Calculations with the unnamed plane-wave code at the PBE level furnish the mean nearest-neighbour distance and effective electron mass of the 9 crystals that contain indium collected in the following table.

\begin{tabular}{lrrr}
\hline
crystal & structure & mean nearest-neighbour distance (Å) & electron mass (mₑ) \\
\hline
Sc4In3N7 & C2/m & 2.2437 & 0.908 \\
Y2Sc3InN6 & Pm & 2.1638 & 0.496 \\
GaInCu2O4 & P-6m2 & 1.9225 & 0.474 \\
YSc5In2N8 & R3m & 2.2887 & 0.462 \\
Ba3In2O6 & I4/mmm & 2.2702 & 0.300 \\
Sc5InN6 & P2/m & 2.2461 & 0.284 \\
GaInO3 & Cm & 1.9628 & 0.178 \\
InAlN2 & P3m1 & 1.9924 & 0.139 \\
YGa2InN4 & Cm & 2.1116 & 0.102 \\
\hline
\end{tabular}

The extremes of effective electron mass are found in Sc4In3N7 (0.908 mₑ) and YGa2InN4 (0.102 mₑ). The effective electron mass does not appear to follow the mean nearest-neighbour distance in any consistent way here. Averaged over the 4 crystals that contain scandium, the effective electron mass is 0.537 mₑ, compared with 0.239 mₑ for the others.